# Minimum direct gaps, crystals that contain nitrogen

The table lists minimum direct gaps for 8 crystals that contain nitrogen, calculated with HSE06@PBE in GPAW 26.7.0. The input structures are PBEsol relaxed structures. The mean atomic mass is fixed by the formula and is not a result of the runs.

| crystal | minimum direct gap (eV) | mean atomic mass (u) |
|---|---|---|
| GaIn2Sb3N6 (Cm) | 1.7 | 62 |
| AlB3P2N2 (P3m1) | 1.9 | 19 |
| Si2GeSn3N8 (Imm2) | 2.1 | 43 |
| AlBPN (P3m1) | 2.2 | 21 |
| SrTaNO2 (Ama2) | 2.5 | 63 |
| Li3GaN2 (I4_1/amd) | 2.7 | 20 |
| Zr3Sn3N8 (R-3m) | 3.0 | 53 |
| MgSiN2 (I-42d) | 5.0 | 20 |

Minimum direct gap spans from 1.7 eV for GaIn2Sb3N6 to 5.0 eV for MgSiN2. Mean atomic mass and minimum direct gap are not clearly related here.

These results do not tell whether every crystal here can be made, and some exist only on paper.